### Table of mean nearest-neighbour distance, formation energy and density for crystals that contain bromine

The table lists the mean nearest-neighbour distance, formation energy and density of 9 crystals that contain bromine, calculated with r2SCAN in the unnamed code.

```
crystal                mean nearest-neighbour distance (Å)  formation energy (eV/atom)  density (g/cm³)
CsRbPb2IBr2Cl3 (Pmm2)                               3.0897                       −1.59             4.20
Na2PdI2Br4 (I4/mmm)                                 2.8180                       −0.93             4.11
MgSn2Br6 (P-31m)                                    2.7753                       −1.16             4.33
K2BrClO6 (R3m)                                      1.8394                       −0.74             2.89
Hg2AsBr (R-3m)                                      2.8716                       −0.12             8.97
RbPbBr3 (Pnma)                                      3.0884                       −1.58             4.90
Rb2Pb2IBr2Cl3 (Pmm2)                                3.0593                       −1.56             4.02
Zn6As3BrCl2 (P31m)                                  2.4174                       −0.52             4.30
Cs2Pb2IBr5 (I4/mmm)                                 3.2363                       −1.54             4.62
```

At the two ends of the range in formation energy stand Hg2AsBr, with −0.12 eV/atom, and CsRbPb2IBr2Cl3, with −1.59 eV/atom. The mean nearest-neighbour distance and the formation energy broadly move in opposite directions across the table. The trend does not hold for Hg2AsBr against MgSn2Br6. Although Hg2AsBr has a larger mean nearest-neighbour distance, 2.8716 Å compared with 2.7753 Å, its formation energy of −0.12 eV/atom is higher than the −1.16 eV/atom of MgSn2Br6. The same holds for Cs2Pb2IBr5 relative to RbPbBr3. At 3.2363 Å, its mean nearest-neighbour distance is larger than the 3.0884 Å of RbPbBr3, yet its formation energy, −1.54 eV/atom, is higher than the −1.58 eV/atom of RbPbBr3.

Not all of these crystals need be attainable in practice. Calculations of this type cannot decide that, and some exist only on paper.